Comparing densities of states near the Fermi level in crystals that contain tungsten

Using FLEUR with LDA, the densities of states near the Fermi level were calculated for 8 crystals that contain tungsten. The table below shows what came out. The crystal structures used here were relaxed beforehand with a different method, PBE. The mean atomic mass in the table comes from the formula of each crystal, not from the calculations.

```
crystal,mean atomic mass (u),DOS within 0.2 eV of the Fermi level (states/eV per atom)
HfW2N3 (P-3m1),98.0,0.420
Ta2WGe6 (C222),109.1,0.312
W3Mo2 (Fmmm),148.7,0.555
WC (P6_3mc),97.9,0.448
TaW3Mo3 (Cm),145.8,0.459
WSnO4 (P4/mmm),61.1,0.634
HfWTe8 (P422),138.3,0.306
NbWSi (P-62m),101.6,0.390
```

It is natural to ask whether the mean atomic mass and the density of states near the Fermi level are linked. For the crystals in this table, there is no clear sign that they are.